## Calculated mean nearest-neighbour distance, band gap and effective hole mass of crystals that contain sulfur

For 9 crystals that contain sulfur, the mean nearest-neighbour distance, band gap and effective hole mass were determined by calculation. The method was r2SCAN+D3(BJ) and the code was VASP 6.6.1. Unlike the other columns, the mean atomic mass is determined by the formula and not by calculation.

| crystal | mean nearest-neighbour distance (Å) | band gap (eV) | hole mass (mₑ) | mean atomic mass (u) |
|---|---|---|---|---|
| ZrTi2S6 (P-3m1) | 2.469 | 0.395 | 0.61 | 42 |
| In4TeSeS2 (P3m1) | 2.637 | 0.607 | 0.35 | 91 |
| ZrHfSe3S (C2/m) | 2.632 | 0.610 | 0.28 | 90 |
| Hf4TeSe3S4 (P1) | 2.585 | 0.719 | 0.30 | 101 |
| ZrHfS4 (P3m1) | 2.549 | 1.265 | 0.82 | 66 |
| AgBiSCl2 (Cmcm) | 2.641 | 1.334 | 0.87 | 84 |
| Al4Se3S (Cm) | 2.390 | 1.569 | 0.55 | 47 |
| As2TeS2 (I4_1md) | 2.356 | 1.576 | 1.16 | 68 |
| BaCuSF (P4/nmm) | 2.506 | 1.869 | 1.04 | 63 |

Of the crystals considered, AgBiSCl2 has the largest mean nearest-neighbour distance, at 2.641 Å, whereas As2TeS2 has the smallest, at 2.356 Å. On the whole, the data show a positive tendency, with a larger mean nearest-neighbour distance mostly found alongside a higher mean atomic mass. Comparing Hf4TeSe3S4 with AgBiSCl2 illustrates a departure from the trend. With a mean atomic mass of 101 u against 84 u, Hf4TeSe3S4 might be expected to follow the pattern, yet its mean nearest-neighbour distance of 2.585 Å is smaller than the 2.641 Å found for AgBiSCl2.